GPAW 26.7.0 calculations with PBE gave the formation energy, density and mean nearest-neighbour distance of the 6 crystals that contain tungsten tabulated below.

```
crystal,structure,formation energy (eV/atom),density (g/cm³),mean nearest-neighbour distance (Å)
W3MoSi8,Cmmm,-0.37,8.817,2.612
TaWS8,P422,-0.38,5.493,2.306
WN,rock salt,0.31,15.979,2.174
WMoN2,Amm2,-0.22,12.466,2.169
CrWB8,C2/m,-0.19,6.649,1.838
WP,Pnma,-0.39,12.122,2.474
```

- Mean nearest-neighbour distance and formation energy tend to run opposite ways: a larger mean nearest-neighbour distance mostly means a lower formation energy.
- W3MoSi8 is an exception: its mean nearest-neighbour distance is larger than that of TaWS8 (2.612 Å against 2.306 Å), yet its formation energy is higher (-0.37 eV/atom against -0.38 eV/atom).
- Of these crystals, WN has the highest formation energy, at 0.31 eV/atom, and WP the lowest formation energy, at -0.39 eV/atom.